The distance to the site's neighbours and change in volume per atom of barium-doped crystals that contain phosphorus

My calculations with PBEsol in the unnamed code gave the distance to the site's neighbours and change in volume per atom of the 7 barium-doped crystals that contain phosphorus shown in the table.

| crystal | crystal structure | defect | mean distance to neighbours (Å) | change in volume (%) |
|---|---|---|---|---|
| CsMn2P2 | I4/mmm | Ba-doped, cell of 25 atoms | 3.7333 | -3.76 |
| K4ZnP2 | R-3m | Ba-doped, cell of 28 atoms | 3.6376 | 0.00 |
| KMgP | Cmme | Ba-doped, −4.5% biaxial strain in the (110) plane, cell of 24 atoms | 3.4949 | 0.23 |
| SrPt3P | P4/nmm | Ba-doped, cell of 30 atoms | 3.3086 | 1.10 |
| SrHfP2 | R-3m | Ba-doped, cell of 28 atoms | 3.0363 | 1.23 |
| YP | rock salt | Ba-doped, cell of 32 atoms | 2.9549 | 2.69 |
| Na2PS3 | C2/m | Ba-doped, cell of 36 atoms | 3.0521 | 4.28 |

The change in volume per atom ranges from -3.76 % for Ba-doped CsMn2P2 to 4.28 % for Ba-doped Na2PS3. In general I found that a larger change in volume per atom goes together with a smaller distance to the site's neighbours, but not in every case. I noticed at least one case that does not fit. With 4.28 %, the change in volume per atom of Ba-doped Na2PS3 is larger than the 1.23 % of Ba-doped SrHfP2, but the distance to the site's neighbours of Ba-doped Na2PS3 is larger, at 3.0521 Å against 3.0363 Å.